Results for crystals of four elements: mean nearest-neighbour distance and density

Listed here are the mean nearest-neighbour distance and density of 10 crystals of four elements, as obtained from PBEsol calculations run in VASP 6.6.1. The mean atomic mass in the table is not a result of the calculations. It follows directly from the formula.

<table>
<tr><th>crystal</th><th>mean nearest-neighbour distance (Å)</th><th>density (g/cm³)</th><th>mean atomic mass (u)</th></tr>
<tr><td>Hf2TiNbO8 (P-42m)</td><td>1.9586</td><td>8.281</td><td>52</td></tr>
<tr><td>TiAl2PbO6 (I-42m)</td><td>1.9666</td><td>6.732</td><td>41</td></tr>
<tr><td>Sr3Co2Cl2O5 (I4/mmm)</td><td>2.2282</td><td>5.063</td><td>44</td></tr>
<tr><td>Y6ScGaN8 (R-3m)</td><td>2.3542</td><td>5.940</td><td>48</td></tr>
<tr><td>Al3InAsP3 (R3m)</td><td>2.3999</td><td>3.394</td><td>45</td></tr>
<tr><td>ZrTi2FeNi2 (P2_1/m)</td><td>2.4876</td><td>7.142</td><td>60</td></tr>
<tr><td>TaAlCo5Ru (Pmm2)</td><td>2.4879</td><td>10.771</td><td>75</td></tr>
<tr><td>GaIn5As3P3 (Cm)</td><td>2.5157</td><td>5.150</td><td>80</td></tr>
<tr><td>CaZn2AsP (P3m1)</td><td>2.5514</td><td>4.722</td><td>55</td></tr>
<tr><td>Cs2NaSbCl6 (P4/mmm)</td><td>2.8551</td><td>3.354</td><td>62</td></tr>
</table>

In most cases, the crystals with a higher mean atomic mass are also those with a larger mean nearest-neighbour distance. The tendency does not hold for Hf2TiNbO8 and Sr3Co2Cl2O5. With 52 u against 44 u, Hf2TiNbO8 has the higher mean atomic mass, but with 1.9586 Å against 2.2282 Å, its mean nearest-neighbour distance is smaller. We also find the tendency broken for TaAlCo5Ru relative to CaZn2AsP. Even though the mean atomic mass of TaAlCo5Ru is higher (75 u, against 55 u for CaZn2AsP), the computed mean nearest-neighbour distance of TaAlCo5Ru, 2.4879 Å, is smaller than the 2.5514 Å obtained for CaZn2AsP.

These calculations say nothing about whether all of the crystals can be made, and several of them exist only on paper.